The table brings together 14 point defects in crystals that contain magnesium and their maximum gap near the Fermi level and maximum atomic spin moment, every figure the result of a calculation with r2SCAN, run in VASP 6.6.1. Before any of these values were calculated, the structures were relaxed using PBE.

| crystal | crystal structure | defect | max. gap near the Fermi level (eV) | max. spin moment of an atom (μB) |
|---|---|---|---|---|
| MgCu2O4 | I4_1/a | Cu-on-Mg antisite, cell of 28 atoms | 0.2 | 0.64 |
| Mg2GeSnO6 | R3 | Sn vacancy, cell of 39 atoms | 2.1 | 0.59 |
| MgCl2 | P4_2/mnm | S-doped, −1% biaxial strain in the (001) plane, cell of 24 atoms | 3.4 | 0.54 |
| MgGeO3 | R32 | Ge vacancy, cell of 39 atoms | 3.0 | 0.53 |
| BaMgCl2F2 | Cm | Se-doped, cell of 24 atoms | 3.5 | 0.46 |
| MgF2 | Imma | Bi-doped, cell of 24 atoms | 4.0 | 0.43 |
| Mg2Zn3O5 | R-3m | Ag-doped, cell of 40 atoms | 1.0 | 0.36 |
| MgO | wurtzite | Mg vacancy, cell of 35 atoms | 3.6 | 0.36 |
| MgZnSi2N4 | P2_1 | 12.5% C | 2.4 | 0.35 |
| MgZnO2 | P3m1 | Zn vacancy, cell of 35 atoms | 2.3 | 0.30 |
| MgSiO3 | R32 | Mg-on-Si antisite, cell of 40 atoms | 5.8 | 0.30 |
| Sr2Li2Mg2O5 | P-3m1 | Sr vacancy, cell of 32 atoms | 4.3 | 0.23 |
| Mg3HgO4 | Cmmm | Hg vacancy, cell of 31 atoms | 1.5 | 0.18 |
| MgZn4O5 | R-3m | Mg vacancy, cell of 39 atoms | 1.7 | 0.14 |

Of all the crystals here, the Mg-on-Si antisite in MgSiO3 has the largest maximum gap near the Fermi level, at 5.8 eV, and the Cu-on-Mg antisite in MgCu2O4 the smallest maximum gap near the Fermi level, at 0.2 eV. Knowing the maximum atomic spin moment of a crystal in this table tells one little about its maximum gap near the Fermi level. A mean maximum gap near the Fermi level of 1.8 eV for the 4 crystals that contain zinc compares with 3.1 eV for all the others.